# Antimony vacancies: outward shift of the neighbours and maximum shift of a host atom

For 7 antimony vacancies, the outward shift of the neighbours and maximum shift of a host atom were calculated with PBE using the unnamed plane-wave code. The results are given below.

```json
[
  {"crystal": "Al3In2Sb5", "crystal structure": "R3m", "defect": "Sb vacancy (site 3 of 5), cell of 29 atoms", "mean outward shift of neighbours (Å)": -0.30, "max. shift of a host atom (Å)": 1.6},
  {"crystal": "AlAuSb4O12", "crystal structure": "P2/m", "defect": "Sb vacancy (site 1 of 2), cell of 35 atoms", "mean outward shift of neighbours (Å)": 0.08, "max. shift of a host atom (Å)": 0.6},
  {"crystal": "AlAgSb4O12", "crystal structure": "P2/m", "defect": "Sb vacancy (site 1 of 2), cell of 35 atoms", "mean outward shift of neighbours (Å)": 0.10, "max. shift of a host atom (Å)": 0.4},
  {"crystal": "NiSbO3", "crystal structure": "R3", "defect": "Sb vacancy (site 2 of 2), cell of 39 atoms", "mean outward shift of neighbours (Å)": 0.02, "max. shift of a host atom (Å)": 0.3},
  {"crystal": "BSb", "crystal structure": "zinc blende", "defect": "Sb vacancy, cell of 31 atoms", "mean outward shift of neighbours (Å)": 0.17, "max. shift of a host atom (Å)": 0.2},
  {"crystal": "Ag3Sb", "crystal structure": "Pmmn", "defect": "Sb vacancy, cell of 31 atoms", "mean outward shift of neighbours (Å)": -0.08, "max. shift of a host atom (Å)": 0.2},
  {"crystal": "Sb", "crystal structure": "R-3m", "defect": "Sb vacancy, cell of 31 atoms", "mean outward shift of neighbours (Å)": -0.11, "max. shift of a host atom (Å)": 0.2}
]
```

The outward shift of the neighbours ranges from -0.30 Å for the Sb vacancy in Al3In2Sb5 to 0.17 Å for the Sb vacancy in BSb. The outward shift of the neighbours varies without clear dependence on the maximum shift of a host atom in this table.